# Minimum direct gaps for crystals of space group Cm that contain germanium

For this exercise, 7 crystals of space group Cm that contain germanium were calculated with SCAN in VASP, and the table gives their minimum direct gaps. The atomic positions and cell shapes come from an earlier relaxation with r2SCAN. The mean atomic mass is taken from the formula, not computed in the calculations.

```
crystal	mean atomic mass (u)	minimum direct gap (eV)
Si3Ge3SnC	54.11	0.39
Zr2HfGeO8	46.80	4.42
Al2SiGeO7	24.24	4.47
Ge3Sn2Se4S	80.33	0.18
Ge2As2Te4S	93.06	0.36
Si7Ge	33.65	0.94
Ge2Bi2Te4S	122.85	0.48
```

Here the mean atomic mass and the minimum direct gap tend to move in opposite directions. A case that runs against it is Ge2Bi2Te4S, whose mean atomic mass of 122.85 u exceeds the 80.33 u of Ge3Sn2Se4S, while its minimum direct gap of 0.48 eV is larger than the value for Ge3Sn2Se4S, 0.18 eV. Looking down the minimum direct gap column, the largest value belongs to Al2SiGeO7 (4.47 eV) and the smallest to Ge3Sn2Se4S (0.18 eV).